### Computed band gaps for a set of crystals that contain fluorine

Below we give the band gaps for 9 crystals that contain fluorine, as calculated with AM05 in VASP. A preceding relaxation with r2SCAN provides the crystal structures used here. Unlike the other columns, the mean atomic mass is not a calculated result. It follows from the formula alone.

\begin{tabular}{lrrr}
\hline
crystal & structure & mean atomic mass (u) & band gap (eV) \\
\hline
CaF2 & Pnnm & 26 & 6.987 \\
CaF2 & rutile & 26 & 6.984 \\
CaF2 & P6\_3/mmc & 26 & 6.076 \\
RbKCa2F6 & Fm-3m & 32 & 6.501 \\
K2RhF6 & P-3m1 & 33 & 0.000 \\
Rb2KAsF6 & Fm-3m & 40 & 4.575 \\
CuF & I4/mmm & 41 & 0.000 \\
CuF & zinc blende & 41 & 0.000 \\
Cd2HgF6 & P-3m1 & 60 & 1.890 \\
\hline
\end{tabular}

The band gap and the mean atomic mass run in opposite directions: where the band gap is larger, the mean atomic mass is usually lower. One exception is Cd2HgF6: its band gap is larger than that of K2RhF6 (1.890 eV against 0.000 eV), yet its mean atomic mass is higher (60 u against 33 u). We split the table into the 4 crystals that contain calcium and the others. Their mean band gap is 6.637 eV and 1.293 eV, respectively.